Calculated degree of spin polarisation near the Fermi level and net spin moment per atom for crystals of two elements

Calculated values only: degree of spin polarisation near the Fermi level and net spin moment per atom of 6 crystals of two elements, obtained with VASP at the mBEEF level. The crystal structures were relaxed beforehand with PBEsol.

```
crystal,structure,degree of spin polarisation (%),net moment per atom (μB)
CoNi,P4/mmm,60.19,1.26
FeNi,P4/mmm,50.87,1.72
YCo2,cubic Laves,48.16,0.60
Nb2Co7,C2/m,41.58,0.94
MnPd5,Cmmm,18.51,0.96
MnPt7,Cmmm,13.10,0.59
```

Crystals with a larger net spin moment per atom mostly have a higher degree of spin polarisation near the Fermi level as well, though not in every case. Not every pair fits. MnPd5 has 0.96 μB for the net spin moment per atom and YCo2 has 0.60 μB, but the degree of spin polarisation near the Fermi level of MnPd5 (18.51 %) is lower than that of YCo2 (48.16 %). The 3 crystals that contain cobalt have a mean degree of spin polarisation near the Fermi level of 49.98 %. The others average 27.49 %. For YCo2 the net spin moment per atom is 0.60 μB and for MnPt7 it is 0.59 μB, nearly equal. The degree of spin polarisation near the Fermi level, however, is 48.16 % for YCo2 and 13.10 % for MnPt7.